### Computed mean nearest-neighbour distance and net spin moment per atom for films with (001) faces

Calculations with PBEsol in VASP were carried out for 10 films with (001) faces. The resulting mean nearest-neighbour distance and net spin moment per atom are summarized in the table.

```
crystal         crystal structure                     film  mean nearest-neighbour distance (Å)  net moment per atom (μB)
Ni2CuAg(001)                    –   8 Å, Ag at the surface                               2.4274                       0.1
Ni2Au5Pd3(001)                  –  12 Å, Ni at the surface                               2.6745                       0.1
NiPd(001)                    C2/m                   13.0 Å                               2.5026                       0.5
Ni5Pd(001)                   P2/m                    6.1 Å                               2.4667                       0.6
Co2Pd(001)                   Immm                    7.9 Å                               2.4569                       1.4
Co5Ni(001)                   P2/m                   12.0 Å                               2.4052                       1.5
FeCo3(001)                   C2/c                    4.0 Å                               2.3756                       1.9
FeCo(001)                       –   8 Å, Fe at the surface                               2.3696                       2.2
Gd2YN3(001)                     –   7 Å, Gd at the surface                               2.3653                       2.3
Fe(001)                       bcc                    9.8 Å                               2.4018                       2.4
```

Crystals with a larger net spin moment per atom tend to have a smaller mean nearest-neighbour distance. An exception to this tendency is provided by Ni5Pd(001) and Ni2CuAg(001): Ni5Pd(001) has the larger net spin moment per atom of the two (0.6 μB against 0.1 μB), yet its mean nearest-neighbour distance (2.4667 Å) is larger than that of Ni2CuAg(001) (2.4274 Å). Likewise, the net spin moment per atom of Fe(001) is larger than that of FeCo(001) (2.4 μB compared with 2.2 μB), whereas its mean nearest-neighbour distance is larger (2.4018 Å against 2.3696 Å). Values of the mean nearest-neighbour distance range from 2.3653 Å for Gd2YN3(001) to 2.6745 Å for Ni2Au5Pd3(001).